**Record of minimum direct gaps for crystals with the wurtzite structure**

Runs in VASP with HSEsol gave the minimum direct gaps of the 19 crystals with the wurtzite structure listed in the table. Geometry: relaxed with PBEsol prior to the calculations recorded here. Unlike the other columns, the mean atomic mass followed directly from the formula.

| crystal | minimum direct gap (eV) | mean atomic mass (u) |
|---|---|---|
| BeO | 9.422 | 12.5 |
| SiC | 4.999 | 20.0 |
| MgO | 4.990 | 20.2 |
| AlN | 5.441 | 20.5 |
| BP | 3.599 | 20.9 |
| ZnO | 2.408 | 40.7 |
| GaN | 3.186 | 41.9 |
| ZnS | 3.393 | 48.7 |
| GaP | 2.136 | 50.3 |
| SiGe | 1.054 | 50.4 |
| MgSe | 3.526 | 51.6 |
| CdO | 1.004 | 64.2 |
| AgCl | 2.505 | 71.7 |
| ZnSe | 2.430 | 72.2 |
| SiSn | 0.711 | 73.4 |
| AlSb | 1.641 | 74.4 |
| GaSb | 0.726 | 95.7 |
| ZnTe | 2.165 | 96.5 |
| AgI | 2.377 | 117.4 |

The largest minimum direct gap in the table was found for BeO, at 9.422 eV. The smallest minimum direct gap was that of SiSn, at 0.711 eV. A higher mean atomic mass tended to go with a smaller minimum direct gap in this table. One case ran the other way: MgSe, with the higher mean atomic mass (51.6 u against 40.7 u for ZnO), had a minimum direct gap of 3.526 eV, larger than the 2.408 eV of ZnO. Series: ZnO 2.408 eV, ZnS 3.393 eV, ZnSe 2.430 eV, ZnTe 2.165 eV. Down the group, the minimum direct gap neither rose nor fell all the way.